## Worked example: distance to the site's neighbours, change in volume per atom and density of states near the Fermi level of antimony-doped crystals

We start from 10 antimony-doped crystals. For each of them the table gives the distance to the site's neighbours, change in volume per atom and density of states near the Fermi level, calculated at the PBEsol level with the unnamed plane-wave code.

```
crystal  crystal structure                      defect  mean distance to neighbours (Å)  change in volume (%)  DOS within 0.4 eV of the Fermi level (states/eV per atom)
NbN                WC type  Sb-doped, cell of 36 atoms                           2.3740                 1.307                                                       0.10
TaSi4C5               P3m1  Sb-doped, cell of 40 atoms                           2.1503                 0.588                                                       0.21
ZrN              rock salt  Sb-doped, cell of 32 atoms                           2.3047                 1.388                                                       0.31
Ge2Sn3                  Cm  Sb-doped, cell of 30 atoms                           3.1277                 0.136                                                       0.44
Ni3Si           Cu3Au type  Sb-doped, cell of 32 atoms                           2.5397                 2.528                                                       0.58
Fe                     bcc  Sb-doped, cell of 32 atoms                           2.5253                 2.740                                                       0.90
FeCo             CsCl type  Sb-doped, cell of 32 atoms                           2.5158                 2.014                                                       0.94
ThBi                  Imma  Sb-doped, cell of 32 atoms                           3.4408                -0.373                                                       0.99
Nb                     bcc  Sb-doped, cell of 54 atoms                           2.8957                 0.256                                                       1.28
Pd                     fcc  Sb-doped, cell of 27 atoms                           2.7563                 1.117                                                       1.48
```

In most cases, the crystal with the larger distance to the site's neighbours also has the higher density of states near the Fermi level. The tendency does not hold for Sb-doped Ge2Sn3 and Sb-doped FeCo. The distance to the site's neighbours of Sb-doped Ge2Sn3 is larger, 3.1277 Å against 2.5158 Å, but its density of states near the Fermi level, 0.44 states/eV per atom, is lower than that of Sb-doped FeCo, 0.94 states/eV per atom. The density of states near the Fermi level is highest for Sb-doped Pd, at 1.48 states/eV per atom, and lowest for Sb-doped NbN, at 0.10 states/eV per atom.